## Calculated formation energy, lattice parameter a and density of crystals with the fluorite structure

We calculate the formation energy, lattice parameter a and density of 10 crystals with the fluorite structure with PBE+D3(BJ), using VASP, and collect the results in the table below. Note the difference in origin: the calculations give the other values, while the formula gives the mean atomic mass.

```json
[
  {"crystal": "HfSe2", "formation energy (eV/atom)": -0.97, "a (Å)": 6.48, "density (g/cm³)": 8.19, "mean atomic mass (u)": 112},
  {"crystal": "TaS2", "formation energy (eV/atom)": -0.62, "a (Å)": 5.97, "density (g/cm³)": 7.64, "mean atomic mass (u)": 82},
  {"crystal": "AgF2", "formation energy (eV/atom)": -0.96, "a (Å)": 5.41, "density (g/cm³)": 6.13, "mean atomic mass (u)": 49},
  {"crystal": "ZrSe2", "formation energy (eV/atom)": -1.04, "a (Å)": 6.52, "density (g/cm³)": 5.96, "mean atomic mass (u)": 83},
  {"crystal": "CdCl2", "formation energy (eV/atom)": -0.99, "a (Å)": 6.51, "density (g/cm³)": 4.41, "mean atomic mass (u)": 61},
  {"crystal": "ZrS2", "formation energy (eV/atom)": -1.43, "a (Å)": 6.20, "density (g/cm³)": 4.33, "mean atomic mass (u)": 52},
  {"crystal": "CuCl2", "formation energy (eV/atom)": -0.12, "a (Å)": 6.09, "density (g/cm³)": 3.96, "mean atomic mass (u)": 45},
  {"crystal": "BaCl2", "formation energy (eV/atom)": -2.72, "a (Å)": 7.33, "density (g/cm³)": 3.52, "mean atomic mass (u)": 69},
  {"crystal": "SrH2", "formation energy (eV/atom)": -0.57, "a (Å)": 5.81, "density (g/cm³)": 3.04, "mean atomic mass (u)": 30},
  {"crystal": "CaH2", "formation energy (eV/atom)": -0.61, "a (Å)": 5.36, "density (g/cm³)": 1.82, "mean atomic mass (u)": 14}
]
```

The lattice parameter a ranges from 5.36 Å for CaH2 up to 7.33 Å for BaCl2. In general, a larger lattice parameter a goes with a lower formation energy in this table. CuCl2 does not fit this tendency: its lattice parameter a is larger than that of AgF2 (6.09 Å against 5.41 Å), yet its formation energy is higher, −0.12 eV/atom against −0.96 eV/atom. The 3 crystals that contain chlorine have a mean lattice parameter a of 6.64 Å. The others average 5.96 Å.